Results for crystals of space group Cm: band gaps

The following table holds results for 11 crystals of space group Cm, namely their band gaps. These were computed with r2SCAN+rVV10 in VASP. The calculations start from structures that were relaxed earlier with r2SCAN. The mean atomic mass follows from the formula of each crystal, so it is known before any calculation is run.

| crystal | mean atomic mass (u) | band gap (eV) |
|---|---|---|
| In4TeSe2S | 97.11 | 0.540 |
| HfTa2NbC4 | 85.17 | 0.000 |
| ZrHf4Ti3O4 | 84.40 | 0.000 |
| SiSn2C | 69.38 | 0.000 |
| Al5GaAs2P4 | 39.86 | 1.880 |
| MgZn3O4 | 35.56 | 1.863 |
| CaNbVO6 | 31.10 | 2.861 |
| Sc2AlGaO6 | 28.26 | 4.584 |
| Mg3Sc2Al3InO12 | 26.22 | 4.329 |
| GaAl3N4 | 25.84 | 4.084 |
| B6P5N | 19.48 | 1.418 |

Across most of the table, the crystals with a larger band gap are the ones with a lower mean atomic mass. One exception is CaNbVO6 compared with B6P5N: its band gap is larger, 2.861 eV against 1.418 eV, but its mean atomic mass of 31.10 u is higher than the 19.48 u of B6P5N. If only the 4 crystals that contain aluminium are considered, the mean band gap is 3.719 eV. The remaining crystals give a mean of 0.955 eV.